Data set on crystals that contain oxygen, with effective hole mass and band gap

For 11 crystals that contain oxygen, effective hole mass and band gap were calculated with AM05 in SIESTA and are given in the table.

| crystal | structure | hole mass (mₑ) | band gap (eV) |
|---|---|---|---|
| LuScP2O8 | I-4m2 | 2.65 | 4.4 |
| HfSiGe2O8 | P3m1 | 1.89 | 2.9 |
| TaAgO3 | cubic perovskite | 1.57 | 1.8 |
| BaSrZrTiO6 | Pm | 1.32 | 2.2 |
| KTiBiO4 | P4/nmm | 1.14 | 2.3 |
| Mg3CdO4 | P3m1 | 1.10 | 1.2 |
| PbSb2O6 | P-31m | 0.72 | 1.8 |
| PbTiO3 | P4mm | 0.46 | 1.7 |
| MgZn5Cd2O8 | Pm | 0.45 | 0.6 |
| Cu8SeSO2 | F-43m | 0.44 | 1.2 |
| PbTiO3 | cubic perovskite | 0.42 | 1.6 |

On the whole, a larger band gap went with a larger effective hole mass in this table. KTiBiO4 and TaAgO3 did not fit the tendency. KTiBiO4 had the larger band gap, 2.3 eV against 1.8 eV, and still the smaller effective hole mass, 1.14 mₑ against 1.57 mₑ. The largest band gap was found for LuScP2O8, at 4.4 eV. The smallest band gap was that of MgZn5Cd2O8, at 0.6 eV.